Comparison of band gaps across crystals with the half-Heusler structure

This table collects the band gaps of 11 crystals with the half-Heusler structure. The values come from HSE06 calculations carried out in VASP. The crystal structures were relaxed beforehand with r2SCAN. Mean atomic mass is determined by the formula and was not calculated.

```json
[
  {"crystal": "TiPtSn", "mean atomic mass (u)": 120.6, "band gap (eV)": 1.3},
  {"crystal": "TiPtGe", "mean atomic mass (u)": 105.2, "band gap (eV)": 1.6},
  {"crystal": "TaFeSb", "mean atomic mass (u)": 119.5, "band gap (eV)": 1.6},
  {"crystal": "TiPtSi", "mean atomic mass (u)": 90.3, "band gap (eV)": 1.7},
  {"crystal": "HfPdGe", "mean atomic mass (u)": 119.2, "band gap (eV)": 0.8},
  {"crystal": "BaSrSn", "mean atomic mass (u)": 114.6, "band gap (eV)": 0.7},
  {"crystal": "NaSrSb", "mean atomic mass (u)": 77.5, "band gap (eV)": 2.2},
  {"crystal": "MgScGa", "mean atomic mass (u)": 46.3, "band gap (eV)": 0.3},
  {"crystal": "TaRuP", "mean atomic mass (u)": 104.3, "band gap (eV)": 1.3},
  {"crystal": "ScNiP", "mean atomic mass (u)": 44.9, "band gap (eV)": 0.9},
  {"crystal": "TaRuAs", "mean atomic mass (u)": 119.0, "band gap (eV)": 1.3}
]
```

The band gap ranges from 0.3 eV for MgScGa to 2.2 eV for NaSrSb. Within this set, the mean atomic mass does not follow the band gap in any recognizable way. The series TiPtSi 1.7 eV, TiPtGe 1.6 eV, TiPtSn 1.3 eV shows a steady decline in band gap down the group.